Change in volume per atom and maximum gap near the Fermi level of selected point defects in crystals that contain sulfur

The change in volume per atom and maximum gap near the Fermi level of 7 point defects in crystals that contain sulfur were determined by SCAN calculations in VASP and are presented below.

<table>
<tr><th>crystal</th><th>crystal structure</th><th>defect</th><th>change in volume (%)</th><th>max. gap near the Fermi level (eV)</th></tr>
<tr><td>Pb5Se4S</td><td>Immm</td><td>12.5% P</td><td>-1.96</td><td>0.403</td></tr>
<tr><td>Pb2SeS</td><td>R-3m</td><td>Bi-doped, +1.5% biaxial strain in the (0001) plane, cell of 28 atoms</td><td>-0.24</td><td>0.547</td></tr>
<tr><td>PdPtS2</td><td>Pmmm</td><td>16.7% P</td><td>0.08</td><td>0.355</td></tr>
<tr><td>Pb2TeS</td><td>R-3m</td><td>Se-doped, −1.5% biaxial strain in the (0001) plane, cell of 28 atoms</td><td>0.51</td><td>0.605</td></tr>
<tr><td>CsCSN</td><td>Pnma</td><td>25% B</td><td>0.57</td><td>3.650</td></tr>
<tr><td>ZrSn3S8</td><td>R-3m</td><td>3.12% Sb</td><td>1.52</td><td>0.355</td></tr>
<tr><td>SnPb3S4</td><td>P4/mmm</td><td>25% I</td><td>12.43</td><td>0.478</td></tr>
</table>

No consistent trend connects the maximum gap near the Fermi level with the change in volume per atom in the present data.